## Maximum atomic spin moment, density and mean nearest-neighbour distance for crystals of space group R-3, as calculated

For 17 crystals of space group R-3, the table gives the maximum atomic spin moment, density and mean nearest-neighbour distance. These are calculated values, obtained with PBE in VASP. The mean atomic mass is not a result of the calculations. It follows directly from the formula of each crystal.

```
crystal        max. spin moment of an atom (μB)  mean atomic mass (u)  density (g/cm³)  mean nearest-neighbour distance (Å)
Li3VF6                                     1.86                 18.57             2.84                               1.9395
LiCoPO4                                    2.56                 22.98             3.33                               1.6636
LiNiPO4                                    1.58                 22.94             3.38                               1.6643
CdCo2Sb2P6O24                              2.98                 29.82             3.79                               1.6159
VMnB2O6                                    4.21                 22.35             3.98                               1.5218
CuSnF6                                     0.78                 37.03             4.25                               2.0121
CdCuC2O6                                   0.61                 29.60             4.54                               1.4859
VInB2O6                                    1.84                 28.34             4.69                               1.5350
BaCo2As2O8                                 2.58                 41.00             5.00                               1.8771
Mn3TeO6                                    4.46                 38.84             5.16                               2.0105
FeNiGe2O6                                  3.68                 35.58             5.24                               1.9283
MnGeO3                                     4.40                 35.11             5.38                               1.9508
VCrTe3                                     3.16                 97.15             6.42                               2.7448
V3CrTe6                                    3.10                 97.04             6.43                               2.7481
FeMo6Se8                                   3.14                 84.22             6.92                               2.5239
Co2Te3                                     0.81                100.13             7.98                               2.5675
HfNiO3                                     1.58                 57.04             8.27                               2.0474
```

The maximum atomic spin moment is largest for Mn3TeO6, at 4.46 μB, and smallest for CdCuC2O6, at 0.61 μB. For these crystals, the density does not rise or fall in any regular way with the maximum atomic spin moment. Of the crystals in the table, 3 contain manganese. Their mean maximum atomic spin moment is 4.36 μB, while that of the others is 2.16 μB.

PBE usually gives volumes slightly larger than measured, and so densities slightly too low.